Scope: 16 crystals of three elements. Quantities: mean nearest-neighbour distance, bulk modulus, c-axis thermal expansion coefficient at 300 K and entropy at 298 K. Method: PET-OMAD-S, run in UPET 0.3.1.

```
crystal	mean nearest-neighbour distance (Å)	bulk modulus (GPa)	c-axis thermal expansion coefficient at 300 K (×10⁻⁶/K)	entropy at 298 K (J/(K·mol of atoms))
B2PN (P3m1)	1.68	213.56	2	8.5
InB2N3 (P3m1)	1.62	223.85	1	11.2
TiNbN2 (P-6m2)	2.14	271.61	9	14.5
Sc2GaN3 (P-3m1)	2.18	206.46	7	17.4
TaNbC2 (P-3m1)	2.25	286.50	1	19.4
TaW2N3 (R32)	2.19	350.28	1	21.1
ZnBeS2 (P-4m2)	2.17	84.03	7	22.3
SrZn2N2 (P-3m1)	2.22	120.34	11	24.9
Ca2NCl (R-3m)	2.54	61.91	16	25.5
Al3SbP2 (P3m1)	2.41	68.94	2	25.9
Al2SbAs (R3m)	2.52	56.68	3	30.5
GaBSb2 (P-4m2)	2.40	69.24	5	30.5
BaHgO2 (R-3m)	2.14	49.73	1	35.0
GaAlSb2 (P3m1)	2.65	48.68	2	36.7
Rb2PtC2 (P-3m1)	2.15	40.28	-5	38.0
BaCu2Se2 (I4/mmm)	2.65	59.64	-5	44.5
```

The extremes of entropy at 298 K are 44.5 J/(K·mol of atoms) for BaCu2Se2 and 8.5 J/(K·mol of atoms) for B2PN. Sorting by bulk modulus shows a tendency: a higher bulk modulus is usually paired with a lower entropy at 298 K.

The tendency does not hold for TaW2N3 and B2PN. Although TaW2N3 has the higher bulk modulus, 350.28 GPa against 213.56 GPa, its entropy at 298 K of 21.1 J/(K·mol of atoms) is higher than the 8.5 J/(K·mol of atoms) of B2PN. The comparison of TaNbC2 with InB2N3 gives another exception. The values of bulk modulus are 286.50 GPa for TaNbC2 and 223.85 GPa for InB2N3, and those of entropy at 298 K are 19.4 J/(K·mol of atoms) and 11.2 J/(K·mol of atoms). The bulk modulus of TaNbC2 is thus higher, while its entropy at 298 K is higher. The 7 crystals that contain nitrogen have a mean entropy at 298 K of 17.6 J/(K·mol of atoms). The others average 31.4 J/(K·mol of atoms).